### Computed lattice parameter a and minimum optical phonon frequency for a set of crystals of space group Pmmm that contain platinum

We calculated the lattice parameter a and minimum optical phonon frequency of 10 crystals of space group Pmmm that contain platinum with PET-OMat-S as implemented in UPET, and the values are collected in the table.

\begin{tabular}{lrr}
\hline
crystal & a (Å) & min. optical phonon at Γ (cm⁻¹) \\
\hline
Al4NiCu2Pt & 3.1130 & 83.2 \\
PtRu5 & 2.7045 & 103.2 \\
MnNiPdPt & 3.6981 & 119.8 \\
Mg3PtTe2Se2 & 4.0644 & -80.0 \\
FeCoNiPt & 3.6285 & 129.6 \\
Fe2CoNi4Pt & 3.6070 & 115.8 \\
Cu5Pt & 2.6836 & 67.4 \\
Fe2CoPt & 2.7432 & 122.5 \\
TaCuAgPt & 2.8096 & -73.9 \\
MnCoNiPt & 3.6541 & 143.4 \\
\hline
\end{tabular}

No clear relation between the minimum optical phonon frequency and the lattice parameter a was found in this table. Among these crystals, the minimum optical phonon frequency reached its maximum of 143.4 cm⁻¹ for MnCoNiPt and its minimum of −80.0 cm⁻¹ for Mg3PtTe2Se2.

In the table, imaginary phonon frequencies were listed as negative numbers. Their presence showed that the structure was not stable in the form considered. Not all of the crystals considered here are known to be accessible in practice, since some exist only on paper, and calculations of this kind do not settle the question.